**Point defects in crystals that contain selenium, maximum shift of a host atom and gap between filled and empty levels**

I ran LDA calculations in the unnamed code for 8 point defects in crystals that contain selenium, and the table collects their maximum shift of a host atom and gap between filled and empty levels.

| crystal | crystal structure | defect | max. shift of a host atom (Å) | gap between filled and empty levels (eV) |
|---|---|---|---|---|
| AlGaCu2Se4 | I-4 | Se interstitial, cell of 41 atoms | 1.298 | 0.58 |
| Mg3Cd5Te6Se2 | R3m | Se vacancy (next to 4 Cd), cell of 47 atoms | 0.807 | 0.94 |
| Bi3Sb3Te5Se4 | – | Se vacancy (next to 2 Bi and 4 Sb), sheet, cell of 29 atoms | 0.202 | 0.00 |
| GeSnSeS3 | C2/m | Cu interstitial, cell of 25 atoms | 0.196 | 0.00 |
| ZnCu2GeSe4 | I-4 | Ge vacancy, cell of 31 atoms | 0.190 | 0.00 |
| Hg8Te2Se3S3 | P3m1 | Se-on-S antisite (site 1 of 3), cell of 48 atoms | 0.137 | 0.00 |
| In4SeS5 | C2 | Se-on-S antisite (site 3 of 3), cell of 40 atoms | 0.106 | 0.18 |
| SnPbSeS | – | S-on-Se antisite, sheet, cell of 36 atoms | 0.087 | 1.14 |

I see no clear relation between gap between filled and empty levels and maximum shift of a host atom in this table.